Each row is one of 6 crystals that contain fluorine, and the columns give the shear modulus, bulk modulus and entropy at 298 K. The numbers are calculated, using PBE as implemented in VASP 6.6.1.

| crystal | shear modulus (GPa) | bulk modulus (GPa) | entropy at 298 K (J/(K·mol of atoms)) |
|---|---|---|---|
| CsCaF3 (cubic perovskite) | 26.7 | 46.9 | 34 |
| LiF (rock salt) | 48.3 | 69.0 | 19 |
| KNa3F4 (Pm-3m) | 23.8 | 39.1 | 32 |
| PbF2 (fluorite) | 22.9 | 67.5 | 39 |
| CaF2 (fluorite) | 38.3 | 78.6 | 24 |
| NaF (rock salt) | 30.1 | 46.0 | 27 |

The shear modulus and the entropy at 298 K mostly pull in opposite directions here. Where the shear modulus is higher, the entropy at 298 K is usually lower. Not every pair fits. For CsCaF3 the shear modulus is 26.7 GPa and for KNa3F4 it is 23.8 GPa, so CsCaF3 is ahead there. Its entropy at 298 K, however, is higher: 34 J/(K·mol of atoms) for CsCaF3, 32 J/(K·mol of atoms) for KNa3F4. If you scan the entropy at 298 K column, the top value belongs to PbF2 with 39 J/(K·mol of atoms) and the bottom value to LiF with 19 J/(K·mol of atoms).